We calculated the formation energy, lattice parameter a, elastic constant C12 and elastic constant C11 of 7 crystals with the Heusler structure with PBEsol in the unnamed plane-wave code. The results are collected in the table.

| crystal | formation energy (eV/atom) | a (Å) | C12 (GPa) | C11 (GPa) |
|---|---|---|---|---|
| LiIr2Si | -0.700 | 5.7558 | 146 | 466.41 |
| Ti2NbPt | -0.566 | 6.2835 | 126 | 310.53 |
| Ti2CrPt | -0.540 | 6.0959 | 131 | 355.95 |
| TiHgPt2 | -0.471 | 6.3835 | 210 | 173.86 |
| V2CrFe | -0.200 | 5.6956 | 128 | 507.82 |
| Ti2CuMo | -0.130 | 6.1499 | 135 | 240.41 |
| Li2TiAl | 0.086 | 6.1401 | 45 | 95.49 |

Crystals with a higher elastic constant C11 mostly have a smaller lattice parameter a. Ti2NbPt does not follow this tendency: its elastic constant C11 is higher than that of Li2TiAl (310.53 GPa compared with 95.49 GPa), yet its lattice parameter a is larger (6.2835 Å compared with 6.1401 Å).

Crystals that contain platinum, 3 in this table, reach a mean lattice parameter a of 6.2543 Å. The remaining crystals have a mean of 5.9353 Å. In this set, V2CrFe has the smallest lattice parameter a, 5.6956 Å, and TiHgPt2 the largest, 6.3835 Å.